# Formation energy, volume per atom, effective hole mass and effective electron mass of crystals that contain molybdenum: Calculated Values

This table covers 9 crystals that contain molybdenum. Their formation energy, volume per atom, effective hole mass and effective electron mass come from r2SCAN+rVV10 calculations run in the unnamed code.

```
crystal               formation energy (eV/atom)  volume per atom (Å³)  hole mass (mₑ)  electron mass (mₑ)
Rb3Mo2Cl9 (P6_3/mmc)                     -1.7702                  26.4            2.99                2.64
MoTe2 (P6_3/mmc)                         -0.3061                  25.7            1.35                0.51
Mo3Te5Se (R3)                            -0.2796                  25.3            0.66                2.04
WMo3Te5S3 (Cm)                           -0.5162                  22.9            1.91                0.63
Mo4Te3S5 (Cm)                            -0.7605                  21.0            1.11                0.72
WMo3Se8 (P-6m2)                          -0.7206                  20.7            0.97                0.59
MoSe2 (P6_3/mmc)                         -0.7559                  20.7            0.92                0.58
WMoSe2S2 (P-6m2)                         -0.8610                  19.3            0.77                0.41
W2MoO6 (P3m1)                            -2.0869                  11.2            0.49                0.63
```

The largest volume per atom in the table belongs to Rb3Mo2Cl9, at 26.4 Å³, and the smallest to W2MoO6, at 11.2 Å³. The volume per atom and the effective hole mass mostly rise together across the table. The tendency fails for Mo3Te5Se and WMo3Se8. Although Mo3Te5Se has the larger volume per atom, 25.3 Å³ against 20.7 Å³, its effective hole mass of 0.66 mₑ is smaller than the 0.97 mₑ of WMo3Se8.